Calculations with rev-vdW-DF2 in CP2K 2026.2 gave mean nearest-neighbour distance and band gap for 15 crystals of space group P6_3/mmc. The results are listed below.

```
crystal	mean nearest-neighbour distance (Å)	band gap (eV)
SrCuP	2.655	0.000
Cr2AlC	2.133	0.000
CaCuP	2.571	0.000
Co2Ge	2.373	0.000
Zr2AlC	2.491	0.000
VPbS2	2.521	0.000
TaC	2.134	0.000
InSe	2.688	0.194
ScN	2.143	0.428
Si	2.359	0.525
MoTe2	2.755	0.729
KNbS2	2.664	0.771
MoSe2	2.549	0.852
AlCuO2	1.899	1.759
BaO	2.653	2.210
```

In this table, the band gap does not follow the mean nearest-neighbour distance in any clear way. For the 3 crystals that contain carbon, the band gap averages 0.000 eV. For the remaining crystals it averages 0.622 eV.